Here we compare 9 point defects in crystals that contain antimony by their change in volume per atom, distance to the site's neighbours and substitution energy. The values are not measured but calculated, with PBEsol in VASP 6.6.1.

| crystal | crystal structure | defect | change in volume (%) | mean distance to neighbours (Å) | substitution energy (eV) |
|---|---|---|---|---|---|
| NiSb2O4 | P4_2/mbc | Bi-doped, cell of 28 atoms | 0.2 | 2.129 | 0.42 |
| Al4BSbAs4 | Cm | Be-doped, cell of 30 atoms | -2.4 | 2.370 | 0.35 |
| PtSb2 | Pa-3 | Co-doped, cell of 24 atoms | -1.7 | 2.550 | 1.10 |
| Ga3SbAsP | P3m1 | Sn-doped, cell of 24 atoms | -0.4 | 2.576 | 0.43 |
| GaSb | zinc blende | Zn-doped, cell of 32 atoms | -0.9 | 2.598 | 0.19 |
| Bi2Sb2Te3Se3 | C2/m | P-doped, cell of 30 atoms | -1.1 | 2.685 | 1.22 |
| In2SbP | R3m | Pb-doped, cell of 28 atoms | 1.4 | 2.817 | 1.08 |
| SbSeBr | Pnma | Te-doped, cell of 24 atoms | -0.2 | 2.992 | 1.86 |
| LaSb | rock salt | Ba-doped, cell of 32 atoms | 1.4 | 3.336 | 1.21 |

There is a tendency for distance to the site's neighbours and substitution energy to go together: a larger distance to the site's neighbours generally comes with a higher substitution energy. Not every pair fits, however. For Zn-doped GaSb and Bi-doped NiSb2O4 the distance to the site's neighbours is 2.598 Å and 2.129 Å, and the substitution energy is 0.19 eV and 0.42 eV, so the larger distance to the site's neighbours here goes with the lower substitution energy. Of all the crystals listed, Te-doped SbSeBr has the highest substitution energy (1.86 eV) and Zn-doped GaSb the lowest (0.19 eV). Co-doped PtSb2 and Zn-doped GaSb have nearly the same distance to the site's neighbours (2.550 Å and 2.598 Å), but clearly different substitution energy (1.10 eV and 0.19 eV).